Crystals of space group R-3m: densities of states near the Fermi level

For 18 crystals of space group R-3m I calculated the densities of states near the Fermi level with LDA, using GPAW. The results are in the table below. I used structures that had already been relaxed with r2SCAN. The mean atomic mass is not a calculated result. It follows from the formula.

\begin{tabular}{lrr}
\hline
crystal & DOS within 0.2 eV of the Fermi level (states/eV per atom) & mean atomic mass (u) \\
\hline
CuBiTe2 & 0.341 & 132 \\
CuBiSe2 & 0.148 & 108 \\
CdSn2As2 & 0.295 & 100 \\
V3BiSb & 1.066 & 97 \\
InAgSe2 & 0.366 & 95 \\
ZrTiSe4 & 0.543 & 76 \\
BSb & 0.066 & 66 \\
NaHgF2 & 0.254 & 65 \\
TiAl3Co3W & 0.802 & 61 \\
CdGeN2 & 0.179 & 53 \\
AlNi & 0.395 & 43 \\
TiNbC2 & 0.323 & 41 \\
CoNiSi4 & 0.182 & 38 \\
Ti2SiN & 0.660 & 34 \\
LiMoC2 & 0.362 & 32 \\
TiCrC2 & 0.513 & 31 \\
MnB2 & 0.601 & 26 \\
TiZnH6 & 0.338 & 15 \\
\hline
\end{tabular}

I see no clear relation between mean atomic mass and density of states near the Fermi level in this table. The highest density of states near the Fermi level in the table belongs to V3BiSb (1.066 states/eV per atom), the lowest to BSb (0.066 states/eV per atom).